# Mean nearest-neighbour distance and surface energy of films with (100) faces that contain silicon

The table lists mean nearest-neighbour distance and surface energy for 19 films with (100) faces that contain silicon, calculated with PET-MAD-S 1.6 in UPET 0.3.1.

\begin{tabular}{lrrrr}
\hline
crystal & crystal structure & film & mean nearest-neighbour distance (Å) & surface energy (J/m²) \\
\hline
SiGeO4(100) & P2\_1 & 8.8 Å & 1.62 & 1.357 \\
Ti3MoSi2C6(100) & C2 & 4.8 Å & 1.87 & 1.762 \\
Co2NiSi6(100) & Immm & 7.6 Å & 2.28 & 1.749 \\
TiVCo2Si2(100) & Pmn2\_1 & 5.4 Å & 2.30 & 2.912 \\
PtIrSiGe(100) & Pmn2\_1 & 7.2 Å & 2.38 & 1.664 \\
TiPdSi2(100) & Pmn2\_1 & 3.9 Å & 2.44 & 1.391 \\
Cu3Si(100) & I4/mmm & 7.2 Å & 2.45 & 1.533 \\
TiNbSi4(100) & Amm2 & 5.3 Å & 2.47 & 2.237 \\
LuOs2Si2(100) & I4/mmm & 6.2 Å & 2.48 & 2.630 \\
ZrTiSi3Ge(100) & C2 & 4.3 Å & 2.49 & 1.340 \\
VWMoSi6(100) & Fmm2 & 6.7 Å & 2.51 & 2.305 \\
NbMoSi4(100) & Cmmm & 4.6 Å & 2.52 & 2.027 \\
ZrPtSi2(100) & Pmn2\_1 & 8.2 Å & 2.52 & 1.488 \\
W2MoSi6(100) & C2/m & 7.9 Å & 2.53 & 2.148 \\
NbW2Si6(100) & C2/m & 8.0 Å & 2.54 & 2.080 \\
ZrSiS(100) & P4/nmm & 5.3 Å & 2.54 & 1.882 \\
LaPd2Si2(100) & I4/mmm & 6.5 Å & 2.56 & 1.416 \\
LaTiSi2(100) & Pmn2\_1 & 7.5 Å & 2.59 & 1.170 \\
Sr2Ca2SiGe(100) & Pmn2\_1 & 9.8 Å & 3.00 & 0.810 \\
\hline
\end{tabular}

The surface energy and the mean nearest-neighbour distance do not follow each other in any clear way here.